Let us work through a set of 7 gold-doped crystals that contain oxygen. Their gap between filled and empty levels, maximum atomic spin moment and change in volume per atom were calculated with the unnamed plane-wave code at the HSE06 level and are listed below.

| crystal | crystal structure | defect | gap between filled and empty levels (eV) | max. spin moment of an atom (μB) | change in volume (%) |
|---|---|---|---|---|---|
| ZnO | wurtzite | Au-doped, cell of 36 atoms | 1.2 | 0.369 | 1.6 |
| Ca2SnO4 | Pbam | Au-doped, cell of 28 atoms | 1.6 | 0.345 | 0.1 |
| TiO2 | I4_1/amd | Au-doped, cell of 30 atoms | 1.7 | 0.425 | 2.2 |
| BeO | P4_2/mnm | Au-doped, cell of 64 atoms | 1.9 | 0.486 | 3.6 |
| ZrO2 | P2_1/c | Au-doped, cell of 24 atoms | 1.9 | 0.397 | 0.3 |
| SiO2 | rutile | Au-doped, cell of 48 atoms | 2.3 | 0.474 | 3.6 |
| MnNiHO3 | Cmc2_1 | Au-doped, cell of 24 atoms | 3.3 | 3.451 | 2.8 |

Now compare change in volume per atom with maximum atomic spin moment. On the whole, the crystals with a larger change in volume per atom are also the ones whose maximum atomic spin moment is larger. A departure from this is found for Au-doped SiO2 and Au-doped MnNiHO3. Although the change in volume per atom of Au-doped SiO2 is larger (3.6 % versus 2.8 %), its maximum atomic spin moment is smaller (0.474 μB versus 3.451 μB).